Table of maximum atomic spin moment, ionisation energy and electron affinity for sheets that contain manganese

Listed below are the maximum atomic spin moment, ionisation energy and electron affinity of 8 sheets that contain manganese, each computed at the LDA level with GPAW. Structural relaxation had been carried out beforehand with rev-vdW-DF2, and those structures were used without change.

```
crystal           form  max. spin moment of an atom (μB)  ionisation energy (eV)  electron affinity (eV)
MnPtS4    single layer                              2.81                     6.3                   5.925
TiMnI6        2 layers                              4.06                     5.7                   5.407
MnGeCl6   single layer                              4.28                     6.1                   5.505
MnH2O2        3 layers                              4.37                     2.0                   1.886
MnSnP2S6      2 layers                              4.06                     5.6                   4.745
MnZnBr4       2 layers                              4.26                     6.0                   4.918
MnI2          3 layers                              4.22                     5.5                   4.755
MnCl2         3 layers                              4.30                     6.3                   5.128
```

When the crystals were compared pairwise, the one with the larger electron affinity usually also had the higher ionisation energy. For MnGeCl6 and MnCl2, the relation was reversed: MnGeCl6 had the larger electron affinity (5.505 eV, compared with 5.128 eV), yet its ionisation energy (6.1 eV) was lower than that of MnCl2 (6.3 eV). The electron affinity ranged from 1.886 eV for MnH2O2 to 5.925 eV for MnPtS4.